The table below lists the elastic constant C11 and mean nearest-neighbour distance of 10 crystals that contain aluminium, as calculated with LDA in CP2K.

```
crystal     structure  C11 (GPa)  mean nearest-neighbour distance (Å)
AlIn3P4         P-4m2     133.21                                2.465
LaAlHg2       Heusler      85.19                                3.110
Al4Se3S          P3m1     103.17                                2.398
AlBAsN          P-6m2     406.34                                1.860
GaAlSb2          P3m1     104.08                                2.629
TiAl3N4         P-43m     281.30                                1.897
Cs2AlInCl6      Fm-3m      60.84                                2.645
AlBSbN          P-6m2     325.39                                1.982
ScAlBi2O6       P-6m2     204.07                                2.030
AlIn2P3          P3m1     133.58                                2.433
```

At 406.34 GPa, the elastic constant C11 of AlBAsN is the highest in this set. That of Cs2AlInCl6, at 60.84 GPa, is the lowest. As a rule, though not without exceptions, the crystals with the higher elastic constant C11 are those with the smaller mean nearest-neighbour distance. The tendency is not followed by AlIn3P4 and Al4Se3S. Here AlIn3P4 has the higher elastic constant C11, 133.21 GPa compared with 103.17 GPa, while its mean nearest-neighbour distance of 2.465 Å is larger than the value of 2.398 Å for Al4Se3S. Averaged over the 3 crystals that contain nitrogen, the elastic constant C11 is 337.68 GPa. For the others, the average is 117.73 GPa.